I ran PET-OMAD-S calculations in UPET 0.3.1 for 11 crystals that contain arsenic, and the table collects the resulting elastic constant C44, Debye temperature and entropy at 298 K.

| crystal | C44 (GPa) | elastic Debye temperature (K) | entropy at 298 K (J/(K·mol of atoms)) |
|---|---|---|---|
| Al4AsP3 (P-43m) | 53.1 | 463.65 | 23.2 |
| LiZnAs (half-Heusler) | 47.1 | 376.04 | 30.1 |
| AlGa2InAs4 (P-42m) | 43.2 | 291.46 | 34.3 |
| AlGa2InAs4 (I-42m) | 42.4 | 289.81 | 34.5 |
| CdSiAs2 (I-42d) | 40.8 | 286.79 | 33.9 |
| PdAsS (P2_13) | 37.4 | 319.64 | 30.3 |
| Ga2AsP (P3m1) | 32.8 | 346.03 | 30.7 |
| Al4AsP3 (P3m1) | 32.7 | 456.37 | 23.6 |
| Al3GaAs3P (R3m) | 32.1 | 369.02 | 27.7 |
| SrAs (P-62m) | 27.6 | 238.84 | 40.5 |
| K3As (P6_3/mmc) | 5.1 | 173.27 | 49.1 |

The entropy at 298 K and the Debye temperature largely move against each other: the higher the one, the lower the other, as a rule. LiZnAs and Al3GaAs3P break the pattern. With 30.1 J/(K·mol of atoms), LiZnAs has the higher entropy at 298 K (against 27.7 J/(K·mol of atoms) for Al3GaAs3P), while its Debye temperature of 376.04 K is higher than the 369.02 K of Al3GaAs3P.

Whether each of these crystals can be made is not something these calculations reveal, and some of them are known only on paper.